**Computed density of states near the Fermi level and change in volume per atom across point defects in crystals that contain silver**

The table below lists the density of states near the Fermi level and change in volume per atom of 19 point defects in crystals that contain silver. I calculate all values with PBEsol in VASP 6.6.1.

| crystal | crystal structure | defect | DOS within 0.4 eV of the Fermi level (states/eV per atom) | change in volume (%) |
|---|---|---|---|---|
| Cu4AgRh3 | P3m1 | 6.25% Mn | 0.84 | 0.184 |
| Ag2Pt3 | C2/m | 12.5% Cd | 0.82 | 0.667 |
| TiAg | P4/nmm | 12.5% In | 0.60 | 1.579 |
| Hf2Ag | I4/mmm | 10% Sc | 0.50 | 0.036 |
| YAgAu4 | F-43m | Pd-doped, cell of 24 atoms | 0.45 | -0.654 |
| AlAgTe2 | R-3m | Sb-doped, cell of 28 atoms | 0.38 | -0.293 |
| Cu2AgPt | Pmm2 | 12.5% Mn | 0.37 | 0.907 |
| Al5Ag | C2/m | Sn-doped, cell of 36 atoms | 0.37 | 1.731 |
| SrNiAgAs2 | I-4m2 | 25% P, +2% biaxial strain in the (001) plane | 0.36 | -2.266 |
| Li2InAg | F-43m | Ni-doped, cell of 32 atoms | 0.34 | -2.037 |
| Al4Ag3 | I4/mmm | 6.67% Au | 0.30 | 0.158 |
| In2Ag9Sn | P-3m1 | 16.7% Hg | 0.29 | -0.174 |
| Ag | hcp | B-doped, cell of 36 atoms | 0.29 | 0.003 |
| Cu5AgSn2 | Pmm2 | 25% Cd | 0.28 | -1.024 |
| ScAgGe | P-62m | Ga-doped, cell of 27 atoms | 0.28 | 0.220 |
| MgAg3 | I4/mmm | Cd-doped, cell of 32 atoms | 0.28 | 0.306 |
| SrAg4BiSb | R3m | Hg-doped, cell of 28 atoms | 0.22 | 0.644 |
| SrAg4SbAs | R3m | Te-doped, cell of 28 atoms | 0.19 | 1.608 |
| Lu2AgIrBi2 | R3m | Pd-doped, cell of 24 atoms | 0.18 | -0.923 |

SrNiAgAs2 with 25% P has the smallest change in volume per atom, -2.266 %, and Sn-doped Al5Ag the largest, 1.731 %. In this table, the change in volume per atom does not follow the density of states near the Fermi level in any clear way.